## Calculated substitution energy, change in volume per atom and distance to the site's neighbours for point defects in crystals that contain arsenic

We calculated substitution energy, change in volume per atom and distance to the site's neighbours for 7 point defects in crystals that contain arsenic with PET-MAD-S 1.6 in UPET 0.3.1, and the results are collected in the table below.

```
crystal      crystal structure                      defect  substitution energy (eV)  change in volume (%)  mean distance to neighbours (Å)
Al2Ga3As2P3                 Cm   S-doped, cell of 30 atoms                    -0.651                  -0.7                             2.45
AlGaAsP                   Pmm2  In-doped, cell of 32 atoms                     0.299                   1.4                             2.57
Cu3AsSe4                 I-42m  Te-doped, cell of 32 atoms                     0.331                   1.4                             2.56
ZnSiBiAs                   R3m   P-doped, cell of 28 atoms                    -0.121                  -0.8                             2.34
In8As5N3                 I-4m2  Te-doped, cell of 32 atoms                    -0.013                   1.9                             2.77
Ga6AsP5                   P3m1  Se-doped, cell of 36 atoms                     0.078                   1.0                             2.55
SrNiCuAs2                I-4m2  Ge-doped, cell of 25 atoms                     0.454                  -0.4                             2.38
```

In most cases a larger distance to the site's neighbours goes along with a larger change in volume per atom. The trend breaks for S-doped Al2Ga3As2P3 and Ge-doped SrNiCuAs2. With 2.45 Å against 2.38 Å, the distance to the site's neighbours of S-doped Al2Ga3As2P3 is larger, while its change in volume per atom of -0.7 % is smaller than the -0.4 % of Ge-doped SrNiCuAs2. Te-doped In8As5N3 comes out on top for distance to the site's neighbours with 2.77 Å, while P-doped ZnSiBiAs sits at the bottom with 2.34 Å. For the record, the defects carry no charge, and the energies assume atoms are exchanged with the pure elements.